For this exercise, 10 point defects in crystals that contain silicon were calculated with r2SCAN in VASP 6.6.1, and the table gives their gap between filled and empty levels and outward shift of the neighbours.

| crystal | crystal structure | defect | gap between filled and empty levels (eV) | mean outward shift of neighbours (Å) |
|---|---|---|---|---|
| Si9Ge | R3m | Si-on-Ge antisite, cell of 40 atoms | 0.8 | 0.0 |
| Si5PbC6 | Pm | C vacancy (site 1 of 6), cell of 23 atoms | 0.0 | 0.2 |
| SnGeSiC | P3m1 | Si vacancy (next to 1 C), cell of 31 atoms | 0.0 | 0.2 |
| SiGe7 | R3m | Ge vacancy (site 3 of 7), cell of 31 atoms | 0.0 | -0.2 |
| Si3Ge | P3m1 | Si vacancy (next to 3 Ge and 1 Si), cell of 35 atoms | 0.0 | -0.1 |
| SiGe2SnO8 | Cmmm | Sn-on-Ge antisite, cell of 24 atoms | 2.9 | 0.1 |
| YTaSi2O8 | I-4m2 | Si vacancy (site 2 of 2), cell of 35 atoms | 2.4 | -0.2 |
| HfSiC2 | P3m1 | Si-on-C antisite (next to 1 Hf and 3 Si), cell of 32 atoms | 0.7 | 0.3 |
| Si5Ge3 | Amm2 | Ge vacancy (site 2 of 2), cell of 31 atoms | 0.0 | -0.6 |
| Si5Sn3 | Pmm2 | Si-on-Sn antisite (site 1 of 3), cell of 32 atoms | 0.1 | -0.2 |

The outward shift of the neighbours ranges from -0.6 Å for the Ge vacancy in Si5Ge3 up to 0.3 Å for the Si-on-C antisite in HfSiC2. In this table, the gap between filled and empty levels and the outward shift of the neighbours show no clear relation. Of the crystals in the table, 3 contain carbon. Their mean outward shift of the neighbours is 0.2 Å, compared with -0.2 Å for all the others.